### A table of density of states near the Fermi level and distance to the site's neighbours for point defects in crystals that contain platinum

For 11 point defects in crystals that contain platinum, the density of states near the Fermi level and distance to the site's neighbours were calculated with optB88-vdW using CP2K, and the results are collected in the following table.

| crystal | crystal structure | defect | DOS within 0.4 eV of the Fermi level (states/eV per atom) | mean distance to neighbours (Å) |
|---|---|---|---|---|
| Pd4Pt2Si3 | Amm2 | 16.7% Sb | 0.24 | 2.70 |
| TiPt2SnSe8 | P3m1 | Sb-doped, cell of 48 atoms | 0.31 | 2.79 |
| PtSnSe4 | P2/m | In-doped, cell of 24 atoms | 0.28 | 2.78 |
| NiPtSi2 | P4mm | 25% Au | 0.35 | 2.57 |
| PtSeS | P3m1 | 25% P | 0.24 | 2.41 |
| PtSi | Pnma | 25% Ag | 0.32 | 2.79 |
| Ni4Pt3SiGe3 | P3m1 | 11.1% Sb | 0.41 | 2.68 |
| HfPtTeSe3 | Pm | 16.7% I | 0.44 | 2.92 |
| BaPtGe | P2_13 | 25% K | 0.43 | 3.85 |
| AlPt3 | Cu3Au type | Ge-doped, cell of 32 atoms | 0.59 | 2.82 |
| Pt4Se7S | Pm | 7.14% As | 0.22 | 2.55 |

With 0.59 states/eV per atom, Ge-doped AlPt3 shows the highest density of states near the Fermi level of the set, whereas Pt4Se7S with 7.14% As, at 0.22 states/eV per atom, shows the lowest density of states near the Fermi level. A tendency can be seen for the distance to the site's neighbours to be larger in crystals whose density of states near the Fermi level is higher.

An exception to the tendency is found in NiPtSi2 with 25% Au and In-doped PtSnSe4, where the density of states near the Fermi level is higher for NiPtSi2 with 25% Au (0.35 states/eV per atom versus 0.28 states/eV per atom) while the distance to the site's neighbours of NiPtSi2 with 25% Au is smaller (2.57 Å versus 2.78 Å). Another counterexample is provided by Ni4Pt3SiGe3 with 11.1% Sb and Sb-doped TiPt2SnSe8. With 0.41 states/eV per atom, Ni4Pt3SiGe3 with 11.1% Sb has a higher density of states near the Fermi level than Sb-doped TiPt2SnSe8, which has 0.31 states/eV per atom, but the distance to the site's neighbours of Ni4Pt3SiGe3 with 11.1% Sb, 2.68 Å, is smaller than that of Sb-doped TiPt2SnSe8, 2.79 Å.